# Computed minimum direct gaps for crystals that contain arsenic

For 8 crystals that contain arsenic, the minimum direct gaps were calculated with PW91 using PySCF 2.15.1, and the results are collected in the table below. Structural relaxation had been carried out beforehand with PBEsol, and the resulting structures were used without further change. It should be kept in mind that the mean atomic mass follows from the formula and is therefore not an outcome of the calculations.

| crystal | structure | minimum direct gap (eV) | mean atomic mass (u) |
|---|---|---|---|
| CdAs | Pbca | 0.458 | 93.67 |
| GaAs | wurtzite | 0.391 | 72.32 |
| Al2SbAs | P3m1 | 0.341 | 62.66 |
| GaAlAs2 | P-4m2 | 1.125 | 61.64 |
| Al6Sb3As2P | Cm | 0.457 | 59.00 |
| Al4SbAs2P | Pmm2 | 0.981 | 51.31 |
| AlAs | wurtzite | 1.832 | 50.95 |
| Al3AsP2 | Imm2 | 1.642 | 36.30 |

Of the crystals in the table, AlAs has the largest minimum direct gap (1.832 eV) and Al2SbAs the smallest (0.341 eV). In most cases, a larger minimum direct gap is accompanied by a lower mean atomic mass.

Compared with Al2SbAs, CdAs has the larger minimum direct gap (0.458 eV against 0.341 eV) and nevertheless the higher mean atomic mass (93.67 u against 62.66 u), contrary to the tendency. CdAs and Al6Sb3As2P have nearly the same minimum direct gap (0.458 eV and 0.457 eV), yet their mean atomic mass differs clearly (93.67 u against 59.00 u).